## Computed values: shear modulus, minimum optical phonon frequency and Debye temperature of crystals of space group C2/m

VASP was used with PBEsol to calculate the shear modulus, minimum optical phonon frequency and Debye temperature of 12 crystals of space group C2/m. The table gives the results.

```
crystal      shear modulus (GPa)  min. optical phonon at Γ (cm⁻¹)  elastic Debye temperature (K)
KHgTe                          7                            40.32                          110.6
KHgSe                          9                            45.42                          134.4
KHgS                          11                            47.42                          153.9
Ba2Bi2Se3O2                   23                            50.28                          206.3
ScIn2Cu3O6                    37                            53.97                          357.9
Al5Ni                         45                           112.45                          478.0
Ag2Pt3                        60                            96.32                          251.5
Lu2Si2O7                      65                            89.30                          464.8
ScAlN2                        82                           212.78                          703.4
Al4SiO8                      110                           174.48                          870.3
NbP2                         110                           166.05                          591.6
Sc3AlN4                      157                           199.43                          907.9
```

Where the shear modulus is higher, the Debye temperature is mostly higher too. Ag2Pt3 is an exception. Its shear modulus is higher than that of ScIn2Cu3O6, 60 GPa against 37 GPa. Yet its Debye temperature is lower, 251.5 K against 357.9 K.